### Maximum atomic spin moment and band gap on the k-point mesh across a set of crystals of three elements

For 13 crystals of three elements we list here the maximum atomic spin moment and band gap on the k-point mesh, which were obtained from calculations with r2SCAN, carried out in VASP. Before these calculations were made, the structures had been relaxed with a different method, PBE+U. Zero stands for any gap under 0.1 eV. The mean atomic mass is listed alongside the calculated values, although it follows simply from the composition given by the formula.

| crystal | structure | mean atomic mass (u) | max. spin moment of an atom (μB) | gap on the k-point mesh (eV) |
|---|---|---|---|---|
| Co5AgF12 | Cmmm | 35 | 2.9 | 0.0 |
| MgFe5O8 | Imm2 | 31 | 4.1 | 0.0 |
| V3SnO7 | P2_1/m | 35 | 1.2 | 0.0 |
| TiCo2O5 | Cmcm | 31 | 0.0 | 0.7 |
| Ca2FeF6 | Cmce | 28 | 3.7 | 1.1 |
| VCu4O4 | P-1 | 41 | 1.1 | 0.3 |
| GaCoF5 | Cmcm | 32 | 2.8 | 1.9 |
| Mn4Bi2O9 | Pbam | 52 | 4.0 | 0.0 |
| Mn5NiO8 | P1 | 33 | 4.4 | 0.4 |
| Tl3FeF6 | Fm-3m | 78 | 4.3 | 2.0 |
| NiAuF3 | R-3 | 63 | 1.7 | 0.2 |
| V3Tl2O8 | P4bm | 53 | 1.0 | 1.3 |
| CaCr2O4 | Pnma | 30 | 2.9 | 2.1 |

If one sets the mean atomic mass against the band gap on the k-point mesh, no consistent pattern emerges for these crystals.